### Films that contain lanthanum compared by band gap and electron affinity

We calculated the band gap and electron affinity of 8 films that contain lanthanum. The method was r2SCAN, and the runs were done in the unnamed plane-wave code.

| crystal | crystal structure | film | band gap (eV) | electron affinity (eV) |
|---|---|---|---|---|
| La5As4P(010) | Immm | 9.1 Å | 0.1 | 3.6 |
| LaAgSO(100) | P4/nmm | 16.4 Å | 1.4 | 2.7 |
| LaNiBi(110) | half-Heusler | 4.7 Å | 0.7 | 2.5 |
| LaSi(010) | Pnma | 4.0 Å | 0.4 | 2.2 |
| LaYO3(10-10) | R32 | 5.2 Å | 2.7 | 1.5 |
| LaY3O6(11-20) | P3m1 | 3.7 Å | 3.3 | 1.3 |
| LaClO(100) | P4/nmm | 12.4 Å | 4.6 | 1.3 |
| LaGdO3(11-20) | – | 7 Å, La at the surface | 2.9 | 0.8 |

Now compare the band gap with the electron affinity. Crystals whose band gap is larger mostly have a smaller electron affinity. This is a tendency, not a strict rule. LaAgSO(100) and LaSi(010) break the pattern. The band gap of LaAgSO(100) is larger: 1.4 eV against 0.4 eV. But its electron affinity is larger: 2.7 eV against 2.2 eV. La5As4P(010) has the largest electron affinity here, 3.6 eV. LaGdO3(11-20) has the smallest, 0.8 eV. 5 of the crystals contain oxygen. Their average electron affinity comes to 1.5 eV. The other crystals average 2.8 eV.